## Lattice parameter a and density for a set of crystals of space group P-6 that contain selenium

Listed below are 12 crystals of space group P-6 that contain selenium together with their lattice parameter a and density, as calculated in VASP at the PBE level. The column of mean atomic masses needs no calculation, since it comes straight from the formula.

\begin{tabular}{lrrr}
\hline
crystal & mean atomic mass (u) & a (Å) & density (g/cm³) \\
\hline
CdW6PbSe6 & 135.46 & 9.018 & 9.886 \\
Sc3CuTeSeS3 & 55.69 & 8.874 & 2.946 \\
CdW6SnSe6 & 129.14 & 8.774 & 9.864 \\
HgW6SiSe6 & 128.97 & 8.685 & 10.086 \\
CdW6SiSe6 & 122.67 & 8.409 & 10.107 \\
BaHgPbSe3 & 130.34 & 7.623 & 5.048 \\
Ba2CuSe3 & 95.85 & 7.566 & 3.929 \\
CaHgSnSe3 & 99.38 & 7.402 & 4.718 \\
CdHgPbSe3 & 126.19 & 7.315 & 7.373 \\
MgHgPbSe3 & 111.50 & 7.293 & 6.749 \\
CaMgGeSe3 & 62.32 & 6.959 & 3.989 \\
CaZnGeSe3 & 69.17 & 6.911 & 4.529 \\
\hline
\end{tabular}

The density ranges from 2.946 g/cm³ for Sc3CuTeSeS3 up to 10.107 g/cm³ for CdW6SiSe6. The mean atomic mass and the density tend to rise together: a higher mean atomic mass mostly goes with a higher density. Compare BaHgPbSe3 with CdW6SiSe6. The mean atomic mass is 130.34 u for BaHgPbSe3 and 122.67 u for CdW6SiSe6, so BaHgPbSe3 has the higher mean atomic mass, but its density is lower: 5.048 g/cm³ against 10.107 g/cm³. BaHgPbSe3 has heavier atoms than CdW6SiSe6 and is nonetheless the less dense of the two. This is explained fully by the volume per atom, 42.88 Å³ for BaHgPbSe3 compared with 20.15 Å³ for CdW6SiSe6, since density is mean atomic mass divided by that volume. The crystals CdW6SnSe6 and BaHgPbSe3 have nearly the same mean atomic mass (129.14 u and 130.34 u) but clearly different densities (9.864 g/cm³ and 5.048 g/cm³).